Calculated values of mean nearest-neighbour distance, work function and surface energy are given below for 11 films with (110) faces. All were obtained with PBEsol in GPAW 26.7.0.

```
crystal        crystal structure    film  mean nearest-neighbour distance (Å)  work function (eV)  surface energy (J/m²)
CoNiSi4(110)            I4_1/amd   5.7 Å                                2.293               4.951                  1.863
MnCdCoSi(110)               P4mm   5.8 Å                                2.421               4.546                  1.738
TiCo(110)              CsCl type  10.4 Å                                2.471               4.158                  1.992
Ta3Co2Mo(110)               Fmm2   6.4 Å                                2.480               4.495                  3.164
Nb(110)                      bcc   4.6 Å                                2.663               4.528                  2.351
Li2Au5(110)                 C2/m   8.0 Å                                2.701               4.530                  1.194
ScRu(110)              CsCl type  11.2 Å                                2.705               4.147                  2.020
InAs(110)              rock salt   8.0 Å                                2.712               4.767                  0.595
Li3Ag(110)                 Fm-3m   4.5 Å                                2.730               3.150                  0.612
LuAuSn(110)         half-Heusler  11.6 Å                                2.815               4.147                  1.424
Sn(110)                      fcc   8.4 Å                                3.131               4.098                  0.488
```

A larger mean nearest-neighbour distance mostly goes with a smaller work function. An exception is seen for InAs(110) and TiCo(110): InAs(110) has the larger mean nearest-neighbour distance of the two (2.712 Å against 2.471 Å), yet its work function is larger (4.767 eV against 4.158 eV).